We calculated formation energy, lattice parameter a and density for 6 crystals of space group Imm2 that contain palladium. The method was r2SCAN and the program was the unnamed code. The results are collected in the table below. Unlike the other columns, the mean atomic mass was not computed. It is simply read off from the formula.

| crystal | mean atomic mass (u) | formation energy (eV/atom) | a (Å) | density (g/cm³) |
|---|---|---|---|---|
| Al5CoPd3 | 57.0 | -0.5950 | 2.98 | 6.760 |
| KYPdO3 | 47.1 | -2.0786 | 3.42 | 5.605 |
| PdRh7Mo | 102.5 | -0.1175 | 3.82 | 12.163 |
| Pd3Rh5Mo | 103.3 | -0.0714 | 3.83 | 12.076 |
| Pd3Rh5W | 113.1 | -0.0829 | 3.83 | 13.199 |
| TaPd3Rh5 | 112.8 | -0.2343 | 3.85 | 12.991 |

The mean atomic mass and the lattice parameter a tend to move together. A crystal with a higher mean atomic mass usually has a larger lattice parameter a as well. Not every pair fits. Compare Al5CoPd3 (mean atomic mass 57.0 u, lattice parameter a 2.98 Å) with KYPdO3 (mean atomic mass 47.1 u, lattice parameter a 3.42 Å). The mean atomic mass is higher for Al5CoPd3, and yet the lattice parameter a is smaller. The lattice parameter a is largest for TaPd3Rh5 (3.85 Å) and smallest for Al5CoPd3 (2.98 Å).